Below are 9 crystals of space group R-3m with their minimum optical phonon frequency, volume per atom and maximum zone-centre phonon frequency without LO shift. Every value comes from a PBEsol calculation in the unnamed plane-wave code.

| crystal | min. optical phonon at Γ (cm⁻¹) | volume per atom (Å³) | max. phonon at Γ, no LO shift (cm⁻¹) |
|---|---|---|---|
| NaNiO2 | 186.4 | 9.71 | 519.83 |
| TiV2C2 | 164.6 | 10.35 | 678.31 |
| ZrW3C4 | -46.1 | 10.75 | 680.35 |
| ZrTa6C7 | 71.9 | 11.16 | 689.34 |
| GaIn3Cd2O8 | 85.0 | 13.22 | 603.05 |
| Y2CO | 129.6 | 14.89 | 562.76 |
| PbSnS2 | 47.8 | 24.66 | 227.31 |
| Mn2Cd3Te5 | 27.1 | 25.24 | 165.67 |
| AgSnBi | 37.1 | 28.00 | 160.18 |

As a rule, though not without exceptions, a larger volume per atom goes with a lower maximum zone-centre phonon frequency without LO shift in this table. ZrTa6C7 and NaNiO2 go against the tendency. With 11.16 Å³ against 9.71 Å³, the volume per atom of ZrTa6C7 is larger, while its maximum zone-centre phonon frequency without LO shift, 689.34 cm⁻¹, is higher than that of NaNiO2, 519.83 cm⁻¹. Averaged over the 4 crystals that contain carbon, the volume per atom is 11.79 Å³. For the remaining crystals it is 20.17 Å³. The volume per atom ranges from 9.71 Å³ for NaNiO2 to 28.00 Å³ for AgSnBi. A negative value in the frequency column is an imaginary frequency by convention. It indicates that this form of the structure is not stable.